So far I have finished 7 crystals of three elements. The table shows their elastic constant C44, density, volume per atom and band gap, all calculated with RPBE+D3 in VASP.

```
crystal                    C44 (GPa)  density (g/cm³)  volume per atom (Å³)  band gap (eV)
InB3N4 (P-43m)                154.73             5.18                  8.14           3.44
SrSnO3 (cubic perovskite)      76.94             6.00                 14.07           0.87
BaSnO3 (cubic perovskite)      87.69             6.81                 14.82           0.26
BiClO (P4/nmm)                 17.37             7.35                 19.61           2.64
BiBrO (P4/nmm)                 15.62             7.70                 21.91           2.20
BiIO (P4/nmm)                  11.63             7.60                 25.64           1.51
Al2SbAs (P-4m2)                44.11             3.95                 26.35           0.79
```

As far as I can see, the volume per atom tends to run against the elastic constant C44: where the elastic constant C44 is higher, the volume per atom is usually smaller. The trend does not hold for Al2SbAs and BiBrO. Although the elastic constant C44 of Al2SbAs is higher (44.11 GPa compared with 15.62 GPa), its volume per atom of 26.35 Å³ is larger than the 21.91 Å³ of BiBrO. Averaged over the 3 crystals that contain bismuth, the elastic constant C44 is 14.87 GPa. For the rest it is 90.87 GPa. Among these results, BiIO has the lowest elastic constant C44 (11.63 GPa) and InB3N4 the highest elastic constant C44 (154.73 GPa). The elastic constant C44 drops steadily along BiClO 17.37 GPa, BiBrO 15.62 GPa, BiIO 11.63 GPa, where one element is replaced by the next one down its group.